Computed maximum shift of a host atom, defect formation energy and outward shift of the neighbours for point defects in crystals that contain tantalum

The 12 point defects in crystals that contain tantalum in the table below were calculated with r2SCAN in VASP, and for each we give the maximum shift of a host atom, defect formation energy and outward shift of the neighbours.

| crystal | crystal structure | defect | max. shift of a host atom (Å) | defect formation energy (eV) | mean outward shift of neighbours (Å) |
|---|---|---|---|---|---|
| HfTaSi2 | P4/mmm | Hf-on-Ta antisite, cell of 32 atoms | 0.039 | −1.198 | 0.0 |
| HfTa2C3 | I4/mmm | Hf-on-Ta antisite, cell of 30 atoms | 0.035 | −1.083 | 0.0 |
| Ta2W | P4/mmm | W-on-Ta antisite (next to 8 Ta), cell of 24 atoms | 0.032 | −0.204 | 0.0 |
| TiTaC2 | P4/mmm | C vacancy (next to 2 Ta and 4 Ti), cell of 31 atoms | 0.119 | 1.049 | 0.1 |
| HfTaC2 | R-3m | Ta-on-Hf antisite, cell of 28 atoms | 0.030 | 1.080 | 0.0 |
| Ta2O5 | C2/c | O vacancy (site 3 of 3), cell of 27 atoms | 0.127 | 2.410 | 0.0 |
| TaAs2 | C2/m | As vacancy (5-fold site), cell of 35 atoms | 0.155 | 3.045 | 0.1 |
| TaC | rock salt | Ta vacancy, cell of 31 atoms | 0.067 | 3.886 | 0.0 |
| TaSi4C5 | P3m1 | C-on-Si antisite (site 3 of 4), cell of 40 atoms | 0.221 | 4.320 | −0.2 |
| ZrTa2C3 | P2/m | Ta vacancy (site 1 of 3), cell of 23 atoms | 0.159 | 5.205 | 0.1 |
| K2TaNbO6 | Amm2 | O vacancy (site 3 of 5), cell of 29 atoms | 0.154 | 6.203 | 0.1 |
| Li2TaNbO6 | R3 | Li-on-Ta antisite, cell of 40 atoms | 0.160 | 13.015 | 0.1 |

- The maximum shift of a host atom ranges from 0.030 Å for the Ta-on-Hf antisite in HfTaC2 to 0.221 Å for the C-on-Si antisite in TaSi4C5.
- On the whole, the defect formation energy rises with the maximum shift of a host atom.
- One exception is given by the Hf-on-Ta antisite in HfTaSi2 and the Ta-on-Hf antisite in HfTaC2: the maximum shift of a host atom is larger for the Hf-on-Ta antisite in HfTaSi2 (0.039 Å) than for the Ta-on-Hf antisite in HfTaC2 (0.030 Å), while the defect formation energy is lower for the Hf-on-Ta antisite in HfTaSi2 (−1.198 eV) than for the Ta-on-Hf antisite in HfTaC2 (1.080 eV).
- Averaged over the 3 crystals that contain hafnium, the maximum shift of a host atom is 0.035 Å. For the remaining crystals it is 0.133 Å.

Each defect is neutral, and its energy is defined for atoms exchanged with the pure elements.